This table covers 14 cadmium-doped crystals. For each it gives substitution energy and distance to the site's neighbours, as calculated with PBEsol using Quantum ESPRESSO 7.5.

| crystal | crystal structure | defect | substitution energy (eV) | mean distance to neighbours (Å) |
|---|---|---|---|---|
| AlGaCu2O4 | P-3m1 | Cd-doped, cell of 32 atoms | 3.892 | 2.1606 |
| Li2AlGaO4 | C2/m | Cd-doped, cell of 32 atoms | 4.787 | 2.1675 |
| AlCuO2 | R-3m | Cd-doped, cell of 28 atoms | 6.403 | 2.2096 |
| In2O3 | Ia-3 | Cd-doped, cell of 40 atoms | 3.087 | 2.2538 |
| Sc2GaN3 | I4/mmm | Cd-doped, cell of 30 atoms | 2.062 | 2.3642 |
| Cu2ZnSnS4 | I-42m | Cd-doped, cell of 32 atoms | 0.470 | 2.5013 |
| SrAlSi | P-6m2 | Cd-doped, cell of 24 atoms | 0.130 | 2.5137 |
| AlRu | CsCl type | Cd-doped, cell of 32 atoms | 2.889 | 2.6405 |
| Rh | fcc | Cd-doped, cell of 27 atoms | 0.725 | 2.7245 |
| AlCu | R-3m | Cd-doped, cell of 32 atoms | 0.781 | 2.7274 |
| InSb | zinc blende | Cd-doped, cell of 32 atoms | 0.366 | 2.7829 |
| CuAu3 | P4/mmm | Cd-doped, cell of 32 atoms | -0.025 | 2.7956 |
| MgPd5P | P4/mmm | Cd-doped, cell of 28 atoms | 0.957 | 2.8122 |
| In | fcc | Cd-doped, cell of 27 atoms | 0.149 | 3.2792 |

The distance to the site's neighbours and the substitution energy tend to run opposite. A larger distance to the site's neighbours usually comes with a lower substitution energy. Cd-doped MgPd5P and Cd-doped SrAlSi go against this. The distance to the site's neighbours of Cd-doped MgPd5P is larger, 2.8122 Å against 2.5137 Å. Yet its substitution energy is higher, 0.957 eV against 0.130 eV.

Crystals that contain oxygen, 4 of them, have a mean distance to the site's neighbours of 2.1979 Å. The remaining ones have a mean of 2.7142 Å. The distance to the site's neighbours ranges from 2.1606 Å for Cd-doped AlGaCu2O4 to 3.2792 Å for Cd-doped In.

Each defect is neutral. Its energy assumes atoms are exchanged with the pure elements.